**Crystals of space group P3m1 that contain carbon: maximum lasting d-shell moment, Sommerfeld coefficient and quasiparticle mass enhancement**

This table collects calculated maximum lasting d-shell moment, Sommerfeld coefficient and quasiparticle mass enhancement for 11 crystals of space group P3m1 that contain carbon. The calculations were carried out in w2dynamics with PBEsol+DMFT. Before these calculations, the structures were relaxed using a different method, r2SCAN. The DMFT results are for the paramagnetic state at 600 K. The column for mean atomic mass follows from the formula alone and did not need any calculation.

```
crystal	max. lasting moment of a d shell (μB)	mean atomic mass (u)	Sommerfeld coefficient γ (mJ/(K²·mol of atoms))	mass enhancement
Ta2Nb2CN	0.1	96	1.1	1.052
HfTaNb2C2	0.1	95	1.6	1.028
HfNbWC3	0.0	82	0.8	1.023
TiTaNb2C2	0.1	73	1.8	1.063
ZrNbWC3	0.0	67	0.9	1.020
TiNbWC3	0.1	60	0.9	1.040
NbWSi2C4	0.1	48	0.8	1.023
TaNbSi2C4	0.1	47	0.9	1.034
HfV2SiC4	0.3	45	1.2	1.229
TiMoSiC3	0.2	35	1.2	1.127
NbSi3C4	0.1	28	0.8	1.071
```

Crystals whose maximum lasting d-shell moment is larger mostly turn out to have a larger quasiparticle mass enhancement as well. For the 4 crystals that contain tungsten, the average quasiparticle mass enhancement comes to 1.026, against 1.086 for the remaining crystals.